### Results for films with (110) faces: density of states near the Fermi level and work function

The table below holds the density of states near the Fermi level and work function of 9 films with (110) faces. All values were calculated with r2SCAN+rVV10 in VASP 6.6.1. Before these calculations, the structures were relaxed with r2SCAN.

| crystal | crystal structure | film | DOS within 0.2 eV of the Fermi level (states/eV per atom) | work function (eV) |
|---|---|---|---|---|
| Ir(110) | fcc | 16.3 Å | 1.137 | 5.041 |
| ZnRu2Ge(110) | P4/mmm | 8.4 Å | 1.183 | 4.773 |
| TiTaRu2(110) | P4/mmm | 8.7 Å | 0.614 | 4.702 |
| Al3Ru2(110) | I4/mmm | 4.3 Å | 0.814 | 4.692 |
| TiRu(110) | CsCl type | 12.9 Å | 0.567 | 4.623 |
| TaC(110) | zinc blende | 17.0 Å | 0.319 | 4.192 |
| LiRh2As(110) | Heusler | 10.3 Å | 0.423 | 4.134 |
| LiMgPdSn(110) | F-43m | 6.8 Å | 0.383 | 3.978 |
| ScH2(110) | fluorite | 10.0 Å | 0.242 | 2.149 |

No crystal in the table exceeds the work function of Ir(110) (5.041 eV), and none falls below that of ScH2(110) (2.149 eV). As a tendency, crystals whose density of states near the Fermi level is higher also have a larger work function. The tendency does not hold for ZnRu2Ge(110) and Ir(110): the density of states near the Fermi level of ZnRu2Ge(110) is higher (1.183 states/eV per atom against 1.137 states/eV per atom), but its work function, 4.773 eV, is smaller than that of Ir(110), 5.041 eV. Among the crystals, 4 contain ruthenium. Their mean work function is 4.697 eV, that of the others 3.899 eV.